For 10 films with (100) faces that contain nitrogen the density of states near the Fermi level and surface energy were computed with PBEsol, using Quantum ESPRESSO, and the results are listed below.

```
crystal        crystal structure    film  DOS within 0.2 eV of the Fermi level (states/eV per atom)  surface energy (J/m²)
CaN2(100)                 I4/mmm  10.6 Å                                                       0.45                  0.638
InAg2IN2(100)              I-4m2   6.4 Å                                                       0.47                  0.654
ZrTi5N6(100)                C2/m  12.8 Å                                                       0.42                  1.736
Hf4CN2(100)                I-4m2  11.3 Å                                                       0.49                  1.774
Nb4N3(100)                I4/mmm   8.7 Å                                                       0.58                  1.869
WMoN2(100)                  Imm2   8.5 Å                                                       0.56                  2.159
TiMoN(100)                  Imma   8.3 Å                                                       0.68                  2.220
Ta3WN4(100)                 Imm2   7.3 Å                                                       0.50                  3.027
Hf5NbN6(100)                C2/m  14.2 Å                                                       0.48                  3.030
HfTiN2(100)                 C2/m   4.6 Å                                                       0.72                  3.061
```

In most cases, a crystal whose density of states near the Fermi level is higher also has a surface energy that is higher. Nb4N3(100) goes against this. Its density of states near the Fermi level is higher than that of Hf5NbN6(100) (0.58 states/eV per atom against 0.48 states/eV per atom), yet its surface energy is lower (1.869 J/m² against 3.030 J/m²).

The density of states near the Fermi level is highest for HfTiN2(100), with 0.72 states/eV per atom, and lowest for ZrTi5N6(100), with 0.42 states/eV per atom. Averaged over the 3 entries that contain titanium, the density of states near the Fermi level is 0.61 states/eV per atom, compared with 0.50 states/eV per atom for the remaining ones.